# Computed formation energy and band gap for crystals of space group R3m that contain sulfur

The table lists the formation energy and band gap of 11 crystals of space group R3m that contain sulfur, calculated with PBEsol in VASP. Mean atomic masses are taken from the chemical formula, not calculated.

```
crystal      formation energy (eV/atom)  band gap (eV)  mean atomic mass (u)
Mg3PbS4                          -1.106          1.482                  51.0
Mg3Zn4HgS8                       -0.937          1.753                  49.5
Mg3Pb5SeS7                       -0.832          0.000                  88.3
Mg3Hg2Se3S2                      -0.827          0.213                  77.5
MgCd3Se3S                        -0.732          0.832                  78.8
Mg2Cd6Se5S3                      -0.692          0.000                  75.9
Zn3Cd5Se7S                       -0.585          0.529                  83.9
ZnPbS2                           -0.493          0.627                  84.2
CdPb4Te4S                        -0.375          0.438                 148.4
Ag4As4Se7S                       -0.088          0.000                  82.3
Tl4TeC2S                          0.856          0.000                 125.2
```

Of all entries, the formation energy is highest for Tl4TeC2S, at 0.856 eV/atom, and lowest for Mg3PbS4, at -1.106 eV/atom. Where the formation energy is higher, the mean atomic mass is usually higher too. Mg2Cd6Se5S3 has a higher formation energy than Mg3Pb5SeS7, -0.692 eV/atom against -0.832 eV/atom, but a lower mean atomic mass, 75.9 u against 88.3 u. This runs against the trend. A further exception: Ag4As4Se7S has the higher formation energy (-0.088 eV/atom against -0.493 eV/atom for ZnPbS2), yet its mean atomic mass is lower (82.3 u against 84.2 u). Crystals that contain magnesium, 6 in total, average -0.854 eV/atom in formation energy. The remaining crystals average -0.137 eV/atom.